### Table of minimum direct gaps, crystals of four elements

The table lists 15 crystals of four elements with their minimum direct gaps, calculated with LDA+SOC in GPAW. Relaxation of the structures had been done with r2SCAN in advance. The mean atomic mass requires no calculation beyond the formula.

| crystal | mean atomic mass (u) | minimum direct gap (eV) |
|---|---|---|
| Mg2InAgS4 (I-42m) | 49.9 | 1.50 |
| Al3InAsP3 (Pmm2) | 45.5 | 1.40 |
| Al3GaAsP3 (Pmm2) | 39.8 | 1.37 |
| Al2Cu2TeS3 (C2) | 50.6 | 1.13 |
| Al2CuAuS4 (I-4) | 55.3 | 1.12 |
| Al2InAs2P (Imm2) | 58.3 | 1.07 |
| AlGa5As4P2 (Pmm2) | 61.4 | 0.85 |
| AlInAsP (Pmm2) | 61.9 | 0.84 |
| AlGa4As4P (Imm2) | 63.7 | 0.70 |
| Al3BAsP3 (Pmm2) | 32.4 | 0.68 |
| Ge3TeSeS (P3m1) | 76.1 | 0.62 |
| AlInAsP (P3m1) | 61.9 | 0.52 |
| Ga2In2Te3Se (Fmm2) | 103.9 | 0.38 |
| Ga2CuAuS4 (I-4) | 66.0 | 0.30 |
| Al2InSbAs2 (Imm2) | 73.4 | 0.18 |

The minimum direct gap and the mean atomic mass tend to move in opposite directions. Al2CuAuS4 and Al3BAsP3 run against this. Al2CuAuS4 has the larger minimum direct gap (1.12 eV against 0.68 eV), but its mean atomic mass, 55.3 u, is higher than the 32.4 u of Al3BAsP3. The minimum direct gap ranges from 0.18 eV for Al2InSbAs2 to 1.50 eV for Mg2InAgS4.